Band gaps of crystals of space group P4/nmm

We ran LDA in FLEUR on 8 crystals of space group P4/nmm. What came out is the band gaps you see in the table. Before these runs, the structures had already been relaxed, using PBEsol. One column doesn't come from the calculations: the mean atomic mass. You get that from the formula.

```
crystal	band gap (eV)	mean atomic mass (u)
LiLaSO	3.01	48.48
CaZnAsF	1.01	49.84
SrZnAsF	0.61	61.73
BaZnAsF	0.15	74.16
MnAlPb	0.00	96.37
RbMnBi	0.00	116.46
ZrTiAg	0.00	82.32
ZrNbCN	0.00	52.54
```

Put the mean atomic mass next to the band gap. Mostly, when one goes up, the other goes down. But look at BaZnAsF and ZrNbCN. BaZnAsF has the higher mean atomic mass, 74.16 u against 52.54 u. Yet its band gap is larger: 0.15 eV against 0.00 eV.